Effective electron mass, band gap, volume per atom and density for a set of crystals that contain oxygen

Here 12 crystals that contain oxygen are compared by their effective electron mass, band gap, volume per atom and density, each value calculated with LDA as implemented in VASP. Usually the volumes obtained with LDA are slightly too small, and the densities accordingly slightly too high.

```
crystal             electron mass (mₑ)  band gap (eV)  volume per atom (Å³)  density (g/cm³)
Na2TaNbO6 (Amm2)                 2.027          3.708                15.939            4.332
SiGeO4 (Pc)                      0.520          4.523                14.469            3.151
ZrWO5 (Pmn2_1)                   0.602          0.866                14.055            5.993
BaCaPt3O8 (R3m)                  1.906          0.422                13.944            8.159
Ba2SrSn3O9 (P-3m1)               0.194          1.290                13.473            7.086
MgSnO3 (P4mm)                    0.214          1.378                13.223            4.798
Ga3AsP2O12 (C2)                  0.569          3.831                12.539            3.958
V2WO8 (Cmm2)                     0.637          0.568                12.385            5.043
BAsO4 (I-4)                      0.651          4.482                11.169            3.710
AlInO3 (C2/m)                    0.272          2.260                10.623            5.934
MgAl4CdO8 (F-43m)                0.358          3.752                 9.819            4.501
AlGa3O6 (R-3)                    0.292          3.647                 9.195            5.998
```

The density ranges from 3.151 g/cm³ for SiGeO4 up to 8.159 g/cm³ for BaCaPt3O8. Next, set band gap against density. On the whole, the crystals with a larger band gap are those with a lower density. AlGa3O6 runs against this trend. Its band gap is larger than that of V2WO8 (3.647 eV against 0.568 eV), yet its density is higher (5.998 g/cm³ against 5.043 g/cm³).